### Entropy at 298 K, heat capacity at 300 K and elastic constant C33 of crystals of space group I-4m2

We ran PBEsol calculations in VASP 6.6.1 on 11 crystals of space group I-4m2, and the table shows the resulting entropy at 298 K, heat capacity at 300 K and elastic constant C33.

```
crystal    entropy at 298 K (J/(K·mol of atoms))  isobaric heat capacity at 300 K (J/(K·mol of atoms))  C33 (GPa)
Ga2InAs2P                                  33.04                                                  23.1        105
AlIn4As5                                   37.63                                                  23.5         82
Ge5C                                       28.63                                                  22.2        149
GaIn2P3                                    30.45                                                  22.5        106
AlB2As3                                    20.38                                                  19.5        213
GaIn2N3                                    20.89                                                  19.2        203
NbNiRuSi2                                  26.35                                                  22.2        367
Al3PN2                                     15.05                                                  17.9        164
Be2CdS3                                    22.27                                                  20.3        137
B3SbAs2                                    17.63                                                  17.8        245
GaIn2As3                                   37.35                                                  23.7         87
```

The highest elastic constant C33 in the table belongs to NbNiRuSi2 (367 GPa), and the lowest to AlIn4As5 (82 GPa). Sorting the table by entropy at 298 K shows the elastic constant C33 mostly falling, so crystals with a higher entropy at 298 K usually have a lower elastic constant C33.

The tendency does not hold for NbNiRuSi2 and Al3PN2. Although the entropy at 298 K of NbNiRuSi2 is higher (26.35 J/(K·mol of atoms) against 15.05 J/(K·mol of atoms)), its elastic constant C33 is higher than that of Al3PN2 (367 GPa against 164 GPa). Splitting the table helps here: the 5 crystals that contain indium reach a mean elastic constant C33 of 117 GPa, and the remaining ones 212 GPa.